Calculations with PBE in Quantum ESPRESSO supplied the volume per atom and formation energy shown here for 11 crystals that contain molybdenum. Mean atomic mass is not a calculated result but follows from the chemical formula.

```
crystal    structure  volume per atom (Å³)  mean atomic mass (u)  formation energy (eV/atom)
CrMoN2          P3m1                 9.200                 43.99                      −0.449
Cr2WMoN4        P3m1                 9.206                 54.98                      −0.373
WMo5N6         P-3m1                10.068                 62.30                      −0.384
HfTi3MoN5        R3m                10.130                 48.81                      −1.397
MoN        rock salt                10.165                 54.98                      −0.036
W2MoN3         P-62m                10.294                 84.28                      −0.180
TaMoC2          C2/m                10.850                 75.23                      −0.282
W2MoN3          P3m1                11.853                 84.28                      −0.109
Mo5Si3        I4/mcm                14.390                 70.50                      −0.399
Nb2Co3Mo3       Amm2                14.470                 81.31                       0.192
Ti3Mo3Ge5         Cm                18.433                 72.24                       0.026
```

Values of formation energy range from −1.397 eV/atom for HfTi3MoN5 up to 0.192 eV/atom for Nb2Co3Mo3. Volume per atom and formation energy tend to rise together here: where the volume per atom is larger, the formation energy is usually higher too. Mo5Si3 and MoN run against this tendency: Mo5Si3 has the larger volume per atom of the two (14.390 Å³ against 10.165 Å³), yet its formation energy is lower (−0.399 eV/atom against −0.036 eV/atom). HfTi3MoN5 and W2MoN3 (P-62m) have nearly the same volume per atom (10.130 Å³ and 10.294 Å³) but clearly different formation energy: −1.397 eV/atom against −0.180 eV/atom.

Usually, PBE overestimates volumes slightly, so densities come out slightly low.